Volume per atom, density and effective electron mass of crystals that contain sulfur

For 8 crystals that contain sulfur, the following table gives the volume per atom, density and effective electron mass as calculated with WC in SIESTA.

| crystal | volume per atom (Å³) | density (g/cm³) | electron mass (mₑ) |
|---|---|---|---|
| MgHgSi2S6 (R3) | 18.690 | 4.206 | 0.415 |
| BaS2 (C2/c) | 28.622 | 3.896 | 0.352 |
| Li3AlGa2S3O3 (P1) | 13.121 | 3.495 | 0.803 |
| ZnCd2HgS4 (P1) | 23.175 | 5.544 | 0.110 |
| ZnCd2HgS4 (Cm) | 23.211 | 5.536 | 0.109 |
| AlInS3 (R-3) | 19.838 | 3.984 | 0.125 |
| Mg3ZnSeS3 (Pmm2) | 22.826 | 2.850 | 0.214 |
| Zn3HgSeS3 (P3m1) | 21.873 | 5.427 | 0.108 |

As a rule of thumb, the density tends to be lower where the effective electron mass is larger. There are exceptions. MgHgSi2S6 goes against this: its effective electron mass is larger than that of Mg3ZnSeS3 (0.415 mₑ against 0.214 mₑ), yet its density is higher (4.206 g/cm³ against 2.850 g/cm³). The 4 crystals that contain mercury have a mean density of 5.178 g/cm³. The others average 3.556 g/cm³.